A worked example: mean nearest-neighbour distance and elastic constant C11 in crystals of space group P3m1

Here we look at 17 crystals of space group P3m1. For each one, the mean nearest-neighbour distance and elastic constant C11 were computed with SevenNet-0+D3(BJ), using SevenNet, and the results are collected in the table.

| crystal | mean nearest-neighbour distance (Å) | C11 (GPa) |
|---|---|---|
| GaAlN2 | 1.910 | 345.4 |
| MgZnCd2O4 | 2.036 | 136.8 |
| LaLuY2O6 | 2.295 | 218.3 |
| Ga7InS8 | 2.366 | 83.0 |
| LaNdO3 | 2.403 | 190.5 |
| MgZnCd2S4 | 2.424 | 84.4 |
| Ga4TeSe2S | 2.455 | 63.8 |
| Zn4TeSe3 | 2.476 | 86.8 |
| Al3SbAs2 | 2.490 | 96.5 |
| MgZnCd2Se4 | 2.547 | 65.8 |
| Mg4TeSe3 | 2.589 | 77.1 |
| Mg2Cd2TeSe3 | 2.612 | 64.0 |
| CdHgTeS | 2.617 | 52.0 |
| Hg4TeSe3 | 2.693 | 49.7 |
| MgHgTe2 | 2.790 | 52.3 |
| Bi5AsTe3Se3 | 2.957 | 69.5 |
| Bi2TeSe | 3.019 | 65.3 |

As a rough rule, crystals with a higher elastic constant C11 tend to have a smaller mean nearest-neighbour distance. The trend breaks for Mg4TeSe3 and Ga4TeSe2S: Mg4TeSe3 has a higher elastic constant C11 (77.1 GPa, against 63.8 GPa for Ga4TeSe2S), but the mean nearest-neighbour distance of Mg4TeSe3 is larger, at 2.589 Å against 2.455 Å. Of all the crystals listed, GaAlN2 has the highest elastic constant C11 and Hg4TeSe3 the lowest elastic constant C11, with 345.4 GPa and 49.7 GPa.